Comparison of point defects in crystals that contain lead by distance to the site's neighbours and density of states near the Fermi level

For 10 point defects in crystals that contain lead, the table gives the distance to the site's neighbours and density of states near the Fermi level. These are calculated values, obtained with PBEsol in VASP 6.6.1.

\begin{tabular}{lrrrr}
\hline
crystal & crystal structure & defect & mean distance to neighbours (Å) & DOS within 0.4 eV of the Fermi level (states/eV per atom) \\
\hline
ZrTaPb2O6 & P4/mmm & 16.7\% N & 2.07 & 0.00 \\
SiGePbC & P3m1 & 11.1\% Sb & 2.55 & 0.19 \\
Si2Ge3Pb & Cm & 25\% Al & 2.47 & 0.19 \\
NaPb3 & Cu3Au type & 4.17\% In & 3.40 & 0.42 \\
Si3Pb & R3m & 16.7\% As & 2.65 & 0.39 \\
Pt2SnPb7 & Cm & 14.3\% Sb & 3.41 & 0.50 \\
Ag5Pb2O6 & P-31m & 16.7\% In & 2.19 & 0.09 \\
GePb & zinc blende & 25\% Al & 2.52 & 0.31 \\
Ba5Al5Pb & P-6m2 & Zn-doped, cell of 33 atoms & 2.64 & 0.51 \\
GePb2C & R3m & 14.3\% N & 2.40 & 0.33 \\
\hline
\end{tabular}

By and large, the density of states near the Fermi level and the distance to the site's neighbours rise together here: where the density of states near the Fermi level is higher, the distance to the site's neighbours is usually larger too. Compare GePb2C with 14.3% N with SiGePbC with 11.1% Sb. The density of states near the Fermi level is 0.33 states/eV per atom for GePb2C with 14.3% N and 0.19 states/eV per atom for SiGePbC with 11.1% Sb, so GePb2C with 14.3% N has the higher density of states near the Fermi level. Even so, its distance to the site's neighbours is smaller: 2.40 Å against 2.55 Å. The distance to the site's neighbours spans a range from 2.07 Å for ZrTaPb2O6 with 16.7% N up to 3.41 Å for Pt2SnPb7 with 14.3% Sb, which mark the smallest and largest values in the set.